Calculations with revPBE in SIESTA were carried out for 18 crystals that contain strontium. The resulting band gaps are summarized in the table. The calculations were carried out on structures that had already been relaxed with PBE. No calculation is required for the mean atomic mass, which is determined by the formula.

```
crystal                    mean atomic mass (u)  band gap (eV)
SrNbO3 (cubic perovskite)                    46          0.000
Sr2TiRuO6 (I4/m)                             42          0.000
SrPtAs (P6_3/mmc)                           119          0.000
SrCaFe2O6 (P4/mmm)                           34          0.000
BaSrRu2O6 (Amm2)                             52          0.000
BaSrScNbO6 (P4/nmm)                          46          0.686
Sr2ScNbO6 (P4/mmm)                           41          0.785
BaSrTi2O6 (P4/mmm)                           42          1.755
Ba2SrTi3O9 (P4/mmm)                          43          1.756
SrCaTi2O6 (P4/mmm)                           32          1.837
Sr2CaTi2O7 (I4mm)                            35          1.842
Sr2HfTiO6 (P4/mmm)                           50          2.401
SrZrTiPbO6 (I-4)                             53          2.504
Sr2HfTiO6 (Amm2)                             50          2.764
SrCaTiSnO6 (I-4)                             39          2.800
Sr2ZrHfO6 (P4/mmm)                           54          3.466
Ba2SrHf3O9 (P4/mmm)                          69          3.599
SrHfAl2O6 (Imm2)                             42          4.121
```

No clear relation between mean atomic mass and band gap is apparent in this table. A similar mean atomic mass does not imply a similar band gap, as shown by BaSrRu2O6 (52 u, 0.000 eV) and SrZrTiPbO6 (53 u, 2.504 eV). For the remaining crystals the mean band gap is 1.074 eV, whereas for the 5 crystals that contain hafnium it is 3.270 eV.